**Crystals of two elements: elastic constant C11, longitudinal speed of sound and volume per atom**

For 10 crystals of two elements, the elastic constant C11, longitudinal speed of sound and volume per atom were calculated with AM05 in SIESTA and collected in the table below.

| crystal | structure | C11 (GPa) | longitudinal speed of sound (km/s) | volume per atom (Å³) |
|---|---|---|---|---|
| CsBr | CsCl type | 30.8 | 2.42 | 40.0 |
| CdTe | wurtzite | 54.6 | 3.05 | 35.2 |
| KCl | rock salt | 36.6 | 3.86 | 32.2 |
| SnTe | rock salt | 134.2 | 3.68 | 31.9 |
| SrCd | CsCl type | 43.5 | 3.19 | 31.5 |
| YSb | rock salt | 167.2 | 4.42 | 28.7 |
| InN | wurtzite | 195.1 | 5.24 | 15.8 |
| LiGa | Fd-3m | 71.5 | 4.68 | 14.8 |
| TaC | rock salt | 784.1 | 6.71 | 10.9 |
| WN2 | P6_3/mmc | 610.3 | 7.49 | 9.4 |

In most pairs of crystals, the one with the higher longitudinal speed of sound had the smaller volume per atom. Not every pair followed it. KCl had a higher longitudinal speed of sound than SrCd (3.86 km/s against 3.19 km/s), but a volume per atom of 32.2 Å³, which was larger than the 31.5 Å³ of SrCd.